Table of Fermi velocity and volume per atom for elemental crystals

What follows are calculated Fermi velocity and volume per atom for 14 elemental crystals. I did the calculations in VASP at the LAK level.

| crystal | structure | mean Fermi velocity (×10⁵ m/s) | volume per atom (Å³) |
|---|---|---|---|
| Mn | fcc | 4.33 | 10.9 |
| Cu | fcc | 11.45 | 12.2 |
| Ru | Fmm2 | 5.78 | 14.2 |
| Os | hcp | 8.14 | 14.3 |
| Ru | bcc | 3.74 | 14.6 |
| Tc | hcp | 5.17 | 14.8 |
| Ir | P4_2/mnm | 3.75 | 14.9 |
| Al | P6_3/mmc | 14.00 | 15.9 |
| Ga | fcc | 16.83 | 18.5 |
| Ge | Pm-3m | 14.14 | 20.4 |
| As | Pm-3m | 16.80 | 20.5 |
| Hf | bcc | 3.55 | 23.5 |
| Sb | Pm-3m | 16.04 | 31.7 |
| Ca | I4/mmm | 4.55 | 44.0 |

Ca comes out on top in volume per atom at 44.0 Å³, while Mn sits at the bottom with 10.9 Å³. Volume per atom and Fermi velocity don't seem to be connected here in any obvious way.